For this exercise we take 11 crystals that contain aluminium and tabulate their density and mean nearest-neighbour distance, values that were calculated with CHGNet 0.3.0+D3(BJ) using the chgnet package. The mean atomic mass in the table is not a result of the calculations but follows directly from the formula.

```
crystal                    mean atomic mass (u)  density (g/cm³)  mean nearest-neighbour distance (Å)
AlPO4 (P3_121)                               20             2.63                                 1.57
AlBN2 (Pmc2_1)                               16             3.42                                 1.65
AlInP2 (R3m)                                 51             3.79                                 2.40
ScAl3O6 (Cm)                                 22             3.81                                 1.87
AlInS3 (Cm)                                  48             3.89                                 2.43
GaAl3N4 (Pm-3m)                              26             5.01                                 2.05
Al2GaN3 (Immm)                               28             5.28                                 2.02
AlGa2In2N5 (C222_1)                          47             6.06                                 1.99
AlInO3 (Imma)                                38             6.23                                 1.95
LaAlO3 (R-3c)                                43             6.53                                 2.02
LaAlO3 (cubic perovskite)                    43             6.56                                 2.05
```

There is a general tendency for the mean atomic mass to be higher in crystals whose mean nearest-neighbour distance is larger, even if not every pair follows it. A case that runs against it is GaAl3N4, whose mean nearest-neighbour distance of 2.05 Å exceeds the 1.99 Å of AlGa2In2N5, while its mean atomic mass of 26 u is lower than the value for AlGa2In2N5, 47 u.